**Computed interlayer binding energy, mean nearest-neighbour distance, layer spacing and minimum direct gap for sheets that contain sulfur**

The table lists the interlayer binding energy, mean nearest-neighbour distance, layer spacing and minimum direct gap of 7 sheets that contain sulfur, all calculated with PBE+D3(BJ) in VASP 6.6.1.

```
crystal                      form  binding energy of the two layers (J/m²)  mean nearest-neighbour distance (Å)  layer spacing (Å)  minimum direct gap (eV)
BiSbTe2S     parallel, Te over Te                                     0.24                                 2.96             10.764                    0.839
Bi2S3       turned 180°, S over S                                     0.20                                 2.78             10.151                    1.107
GaSbSe2S     parallel, Se over Se                                     0.36                                 2.63              9.080                    0.978
ZrSeS        parallel, Se over Se                                     0.40                                 2.60              5.910                    1.192
PtSeS      turned 180°, S over Pt                                     0.50                                 2.44              5.197                    1.163
Al2SeS     turned 180°, Se over S                                     0.19                                 2.38              8.575                    2.526
SiSeS     turned 180°, Se over Se                                     0.35                                 2.37              5.901                    1.195
```

The minimum direct gap ranges from 0.839 eV for BiSbTe2S to 2.526 eV for Al2SeS. The mean nearest-neighbour distance and the minimum direct gap tend to move in opposite directions: crystals with a larger mean nearest-neighbour distance mostly show a smaller minimum direct gap. With a mean nearest-neighbour distance of 2.78 Å, Bi2S3 exceeds GaSbSe2S (2.63 Å) in this respect, yet the minimum direct gap of Bi2S3, 1.107 eV, is larger than that of GaSbSe2S, 0.978 eV.